Table of electron affinity, ionisation energy and band gap for films that contain sulfur

Listed below are the electron affinity, ionisation energy and band gap of 9 films that contain sulfur. All values were calculated with HSE06@PBE in GPAW 26.7.0. Structural relaxation was carried out beforehand with PBE.

| crystal | crystal structure | film | electron affinity (eV) | ionisation energy (eV) | band gap (eV) |
|---|---|---|---|---|---|
| Rb2S3(100) | Cmc2_1 | 3.8 Å | 2.64 | 5.154 | 2.510 |
| KSbS2(001) | C2/c | 14.8 Å | 3.10 | 5.212 | 2.115 |
| Na2S(110) | antifluorite | 9.3 Å | 2.12 | 5.308 | 3.187 |
| Ge2TeS(010) | Cm | 4.0 Å | 3.71 | 5.387 | 1.675 |
| BeCd2Se2S(010) | Imm2 | 6.1 Å | 3.57 | 5.744 | 2.172 |
| MgPbSeS(11-20) | R3m | 4.0 Å | 2.63 | 5.914 | 3.287 |
| Cd3Se2S(110) | – | 13 Å, S at the surface | 4.53 | 6.305 | 1.774 |
| ZnHgS2(11-20) | P3m1 | 6.0 Å | 4.01 | 6.707 | 2.701 |
| Zn3Be3Se2S4(010) | Cm | 11.2 Å | 2.96 | 6.819 | 3.864 |

The crystals with a larger electron affinity mostly have a smaller band gap. Compared with KSbS2(001), ZnHgS2(11-20) has the larger electron affinity (4.01 eV against 3.10 eV), yet its band gap is larger, at 2.701 eV against 2.115 eV. The electron affinity ranges from 2.12 eV for Na2S(110) to 4.53 eV for Cd3Se2S(110).